**Computed mean nearest-neighbour distance, effective electron mass and formation energy of crystals that contain antimony**

For 8 crystals that contain antimony we computed the mean nearest-neighbour distance, effective electron mass and formation energy at the PBE level in SIESTA 5.4.2. The results are given in the following table. We list the mean atomic mass for reference. It is taken from the formula rather than computed.

```
crystal	mean nearest-neighbour distance (Å)	electron mass (mₑ)	formation energy (eV/atom)	mean atomic mass (u)
LaCd2SbO6 (R-3)	2.126	0.3	-1.74	58.1
K6BiSbO8 (P2)	2.305	0.6	-1.50	43.3
Bi3SbPClO4 (Cm)	2.390	0.3	-0.89	87.9
Na2Ca2SbAs (P4mm)	2.984	0.5	-0.75	53.8
TiZnSb2S6 (R3)	2.435	0.7	-0.71	54.9
TiCdSb2S6 (R3)	2.515	0.6	-0.70	59.6
K4ZnSbAs (R3m)	3.036	0.2	-0.47	59.8
Al3InSb2P2 (R3m)	2.514	0.1	-0.28	62.7
```

The mean nearest-neighbour distance is largest for K4ZnSbAs (3.036 Å) and smallest for LaCd2SbO6 (2.126 Å). On the whole, the formation energy goes up with the mean nearest-neighbour distance: where the mean nearest-neighbour distance is larger, the formation energy is mostly higher too. One exception is Na2Ca2SbAs compared with Al3InSb2P2: Na2Ca2SbAs has the larger mean nearest-neighbour distance of the two (2.984 Å against 2.514 Å), yet its formation energy is lower (-0.75 eV/atom against -0.28 eV/atom).